We tabulate the bulk modulus, transverse speed of sound and density for 8 crystals of space group Pmm2 that contain tin. Every entry was calculated. The method is MACE-MPA-0, and the program is MACE 0.3.16.

```
crystal	bulk modulus (GPa)	transverse speed of sound (km/s)	density (g/cm³)
TiSi2Ge4SnO16	214.2	4.89	5.5
ZrHfSiSnO8	195.1	3.06	6.0
KLaSn2O6	147.5	3.65	6.1
Ni2CuSn	142.0	2.29	9.3
SrCaSn2O6	129.9	3.56	5.5
CuAu2Pd3Sn2	114.8	1.28	12.3
Ni6Sn2BiSb	113.6	2.22	9.4
Cu2AgSn	87.4	1.66	9.1
```

Crystals with a higher transverse speed of sound mostly have a lower density. This is a tendency, not a strict rule. KLaSn2O6 and ZrHfSiSnO8 go against this tendency. KLaSn2O6 has the higher transverse speed of sound, 3.65 km/s against 3.06 km/s. Yet its density is higher, 6.1 g/cm³ against 6.0 g/cm³.